Net spin moments per atom for a set of crystals of space group P6_3/mmc

Here are calculated values for 15 crystals of space group P6_3/mmc, covering net spin moments per atom, obtained with PBE using SIESTA 5.4.2. The crystal structures were relaxed beforehand with PBEsol. The mean atomic mass in the table is not a calculated result but follows directly from the formula.

\begin{tabular}{lrr}
\hline
crystal & net moment per atom (μB) & mean atomic mass (u) \\
\hline
YVO3 & 0.4 & 37.57 \\
SrMnO3 & 0.6 & 38.11 \\
MnFeSi & 0.9 & 46.29 \\
TiCo2 & 0.3 & 55.24 \\
Ti2TaCrC2 & 0.4 & 58.78 \\
Co & 1.6 & 58.93 \\
MnFeGe & 0.9 & 61.14 \\
YFe2 & 1.1 & 66.87 \\
NbCo2 & 0.2 & 70.26 \\
Mn3Sn & 1.3 & 70.88 \\
Co2Pd & 1.3 & 74.76 \\
LiTlCo2 & 0.7 & 82.30 \\
Ba2Mn2Sb2O & 1.4 & 92.01 \\
CoCuPt & 0.7 & 105.85 \\
MnIr3 & 0.0 & 157.90 \\
\hline
\end{tabular}

The net spin moment per atom spans from 0.0 μB for MnIr3 up to 1.6 μB for Co. There is no obvious connection between the mean atomic mass and the net spin moment per atom across these crystals. For NbCo2 and Mn3Sn the mean atomic mass is practically the same (70.26 u and 70.88 u), whereas the net spin moment per atom comes out at 0.2 μB and 1.3 μB respectively.